## Calculated substitution energy and distance to the site's neighbours for point defects in crystals that contain tin

Each of the 15 point defects in crystals that contain tin in the table was calculated with PBEsol in VASP, and the columns give the substitution energy and distance to the site's neighbours that came out.

| crystal | crystal structure | defect | substitution energy (eV) | mean distance to neighbours (Å) |
|---|---|---|---|---|
| MgCu4Sn | F-43m | Ga-doped, cell of 24 atoms | 0.832 | 2.9188 |
| Si6SnC | P1 | Mg-doped, cell of 32 atoms | -0.240 | 2.7334 |
| GeSnO4 | P-42_1m | Ag-doped, cell of 24 atoms | 6.205 | 2.0652 |
| SiGe2SnO8 | C2 | Ga-doped, cell of 24 atoms | 2.184 | 1.8379 |
| Si14GeSn | P-42m | Sb-doped, cell of 32 atoms | 0.769 | 2.5926 |
| SiSn | P3m1 | Bi-doped, cell of 24 atoms | 0.591 | 2.8767 |
| SnSb2Te4 | – | Bi-doped, sheet, cell of 28 atoms | 0.682 | 3.1306 |
| SiGeSn2O8 | Cmmm | Al-doped, cell of 24 atoms | -2.227 | 1.9289 |
| Rh3Sn2S2 | R-3m | Bi-doped, cell of 28 atoms | 1.765 | 2.6571 |
| SiGeSn | P-3m1 | P-doped, cell of 24 atoms | 0.328 | 2.4655 |
| ZrHf2SnO8 | Pmmm | Y-doped, cell of 24 atoms | 2.962 | 2.2116 |
| CdSn2Te2Se | P3m1 | Cl-doped, cell of 24 atoms | -0.236 | 3.0277 |
| ZnSnP2 | I-42d | Ag-doped, cell of 32 atoms | 1.303 | 2.4240 |
| SiGe4SnN8 | C2/m | Ga-doped, cell of 28 atoms | 0.543 | 1.9592 |
| Cu2ZnSnSe4 | I-42m | Ag-doped, cell of 32 atoms | 0.317 | 2.5631 |

In this table the distance to the site's neighbours and the substitution energy show no clear relation to each other. If we split the table into the 4 crystals that contain oxygen and the rest, the mean distance to the site's neighbours comes out at 2.0109 Å and 2.6681 Å respectively. The distance to the site's neighbours spans the range from 1.8379 Å for Ga-doped SiGe2SnO8 to 3.1306 Å for Bi-doped SnSb2Te4.

Each defect is neutral, and its energy is counted for atoms exchanged with the pure elements.